For 11 crystals that contain molybdenum, the formation energies were calculated with PBE, using CP2K. The results are given in the table below. The mean atomic mass is given by the formula of each crystal and does not come from the calculations.

| crystal | structure | mean atomic mass (u) | formation energy (eV/atom) |
|---|---|---|---|
| SrCaMo2O8 | I-4 | 37.30 | −2.5304 |
| ReMoO6 | P42_12 | 47.27 | −1.7764 |
| Ti2NbMo3N6 | P3m1 | 46.71 | −0.8163 |
| MoP | NiAs type | 63.46 | −0.6205 |
| Ti2NbRu4Mo | Pmmm | 86.11 | −0.3647 |
| TaMoAs2 | P2_1/m | 106.69 | −0.3347 |
| NbAl10Mo | P312 | 38.22 | −0.2286 |
| TaWMoC3 | P3m1 | 82.80 | −0.1609 |
| Ta2Mo3 | Fmmm | 129.95 | −0.0660 |
| TaW3Mo3 | Cm | 145.76 | −0.0554 |
| AlW2Mo | Imm2 | 122.65 | 0.0075 |

The formation energy broadly follows the mean atomic mass: where the mean atomic mass is higher, the formation energy is mostly higher too. An exception is found in MoP and NbAl10Mo: although the mean atomic mass of MoP is higher (63.46 u against 38.22 u), its formation energy is lower than that of NbAl10Mo (−0.6205 eV/atom against −0.2286 eV/atom). The mean formation energy is −0.0696 eV/atom for the 3 crystals that contain tungsten and −0.8422 eV/atom for the others. The formation energy ranges from −2.5304 eV/atom for SrCaMo2O8 to 0.0075 eV/atom for AlW2Mo.